## Young's modulus, elastic constant C11, volume per atom and Debye temperature in crystals with the rock-salt structure, computed values

Below are Young's modulus, elastic constant C11, volume per atom and Debye temperature for 8 crystals with the rock-salt structure. All numbers come from LDA calculations run in CP2K 2026.2.

```
crystal,Young's modulus (GPa),C11 (GPa),volume per atom (Å³),elastic Debye temperature (K)
SnTe,82,142.48,30.53,235.67
ScBi,94,162.79,25.33,238.70
GeSe,128,196.00,21.04,356.75
NiSe,114,198.84,14.30,314.98
ScS,169,304.92,16.52,540.06
MgO,322,313.22,9.23,959.74
SiC,544,436.75,7.98,1225.52
TiC,494,598.20,9.64,970.84
```

Sorting by volume per atom puts the crystals roughly, but not strictly, in order of falling Young's modulus. Compare GeSe with NiSe. The volume per atom of GeSe is 21.04 Å³, that of NiSe 14.30 Å³, and yet the Young's modulus of GeSe (128 GPa) is higher than that of NiSe (114 GPa). The volume per atom ranges from 7.98 Å³ for SiC to 30.53 Å³ for SnTe.